For 6 crystals of space group P-6m2, we calculated the mean nearest-neighbour distance, effective hole mass and effective electron mass with optB86b-vdW, running VASP 6.6.1. Here is what came out.

```
crystal	mean nearest-neighbour distance (Å)	hole mass (mₑ)	electron mass (mₑ)
Ca2ZnO3	2.2215	1.920	0.34
Li6AsP	2.4929	0.541	0.29
GaInS2	2.4476	0.364	0.16
GaBPN	1.8522	0.252	0.24
AlBPN	1.8304	0.231	0.22
B2PN	1.6869	0.118	0.12
```

None of the other crystals reaches the mean nearest-neighbour distance of Li6AsP, which is 2.4929 Å, and none goes below that of B2PN, which is 1.6869 Å. On the whole, the mean nearest-neighbour distance follows the effective hole mass upward, although some crystals may not fit the trend. Ca2ZnO3 and Li6AsP go against this. The effective hole mass of Ca2ZnO3 is larger (1.920 mₑ versus 0.541 mₑ), but its mean nearest-neighbour distance, 2.2215 Å, is smaller than the 2.4929 Å of Li6AsP.